Below are the densities of 12 crystals of space group P4mm. They come from PBEsol calculations in the unnamed code. The mean atomic mass is not a calculated result. It follows from the formula.

\begin{tabular}{lrr}
\hline
crystal & density (g/cm³) & mean atomic mass (u) \\
\hline
CoBiO3 & 9.4 & 63.2 \\
BaTiO3 & 6.1 & 46.6 \\
AlCu3 & 7.5 & 54.4 \\
Ti5Al11 & 3.6 & 33.5 \\
CoW3 & 17.6 & 152.6 \\
BiFeO3 & 7.9 & 62.6 \\
Ni3Ge & 9.4 & 62.2 \\
BaSi3 & 4.3 & 55.4 \\
PbS & 8.7 & 119.6 \\
SnSe & 6.2 & 98.8 \\
Sc3Al & 3.2 & 40.5 \\
Ni3Si & 8.2 & 51.0 \\
\hline
\end{tabular}

Crystals with a higher density tend to have a higher mean atomic mass. An exception is Ni3Ge. Its density of 9.4 g/cm³ is higher than the 6.2 g/cm³ of SnSe. Its mean atomic mass of 62.2 u is lower than the 98.8 u of SnSe. SnSe has heavier atoms than Ni3Ge, yet a lower density. Its volume per atom of 26.3 Å³, against 10.9 Å³ for Ni3Ge, accounts for this. Ni3Si and BaSi3 also break the trend. Ni3Si has the higher density (8.2 g/cm³ vs. 4.3 g/cm³), yet its mean atomic mass is lower than that of BaSi3 (51.0 u vs. 55.4 u). More space per atom makes BaSi3 less dense than Ni3Si. The volume per atom is 21.5 Å³ for BaSi3 and 10.4 Å³ for Ni3Si. This more than offsets the heavier atoms of BaSi3. The density is highest for CoW3, at 17.6 g/cm³, and lowest for Sc3Al, at 3.2 g/cm³. The mean density is 4.8 g/cm³ among the 3 crystals that contain aluminium and 8.6 g/cm³ among the remaining ones.